## Calculated values of volume per atom and band gap for crystals of space group Imm2 that contain sulfur

The table lists the volume per atom and band gap of 19 crystals of space group Imm2 that contain sulfur, calculated with PBEsol in the unnamed code.

```
crystal	volume per atom (Å³)	band gap (eV)
Al2W2SO7	11.08	0.000
Al2W2S5O3	14.91	0.000
ZrHfSi2SeS	17.14	0.000
Be4SnSe4S	19.14	0.147
Cu2SnS3	19.53	0.000
Cu2GeSe2S	20.06	0.000
Zn2CdS3	20.88	1.572
Zn4CdSe4S	22.77	1.061
Zn3Cd2TeS4	22.90	0.377
Sc2GeTe2S2	24.00	0.000
ZnCd3SeS3	24.02	0.962
MgCdHg3S5	24.62	0.342
In2S3	25.69	0.709
Hg3SeS2	26.46	0.000
ScGeBiTe2S2	26.98	0.000
GeSb2Te2S2	27.29	0.000
Mg4Cd4Te3SeS4	27.51	0.939
K4HfCS6	28.11	1.841
GeBi2Te2S2	28.96	0.000
```

Values of the volume per atom lie between 11.08 Å³, for Al2W2SO7, and 28.96 Å³, for GeBi2Te2S2. In this table, the band gap and the volume per atom vary largely independently of each other. Separating the 6 crystals that contain tellurium from the rest gives a mean volume per atom of 26.27 Å³ for this group and 21.11 Å³ for the remainder. PBEsol usually gives band gaps smaller than measured values. These calculations do not establish that every listed crystal can be made. Some are known only on paper.